**Calculated ionisation energy, electron affinity and minimum direct gap of films that contain oxygen**

For each of 13 films that contain oxygen, the file records the ionisation energy, electron affinity and minimum direct gap as calculated with PBEsol using CP2K 2026.2. Geometry relaxation was done separately with r2SCAN, and the resulting structures were used as they stood.

| crystal | crystal structure | film | ionisation energy (eV) | electron affinity (eV) | minimum direct gap (eV) |
|---|---|---|---|---|---|
| MgZn2O3(010) | Imm2 | 9.7 Å | 6.3 | 4.6 | 1.71 |
| ScTaO4(010) | P-1 | 15.3 Å | 3.7 | 0.9 | 2.75 |
| Ag2O(111) | Pn-3m | 5.4 Å | 5.5 | 4.8 | 0.66 |
| KLaTiO4(100) | P4/nmm | 7.6 Å | 4.6 | 1.6 | 2.99 |
| RbSrCO3F(11-20) | P-6m2 | 5.3 Å | 5.1 | 1.5 | 3.53 |
| GeSnO4(100) | I-4m2 | 7.8 Å | 6.6 | 5.1 | 1.86 |
| Hf2N2O(100) | C2/m | 11.1 Å | 4.8 | 3.0 | 2.22 |
| Sr2TaGaO6(100) | I4/m | 11.1 Å | 5.9 | 2.6 | 3.27 |
| SiGeO4(001) | P-42_1m | 11.2 Å | 6.5 | 5.5 | 0.98 |
| Sr2ZrTiO6(100) | I4/m | 5.6 Å | 5.5 | 1.9 | 3.58 |
| BiPO4(001) | Cmcm | 14.4 Å | 7.2 | 3.3 | 3.86 |
| NbAlO4(001) | C2/m | 18.5 Å | 6.9 | 3.8 | 3.25 |
| LaCuSeO(100) | P4/nmm | 8.0 Å | 3.6 | 2.2 | 1.42 |

Of the crystals listed, LaCuSeO(100) has the lowest ionisation energy (3.6 eV) and BiPO4(001) the highest (7.2 eV). Sorting the table by ionisation energy shows that the electron affinity is mostly larger where the ionisation energy is higher, though not in every case. RbSrCO3F(11-20) and LaCuSeO(100) go against this tendency. The ionisation energy of RbSrCO3F(11-20) is higher (5.1 eV compared with 3.6 eV), but its electron affinity, at 1.5 eV, is smaller than the 2.2 eV of LaCuSeO(100).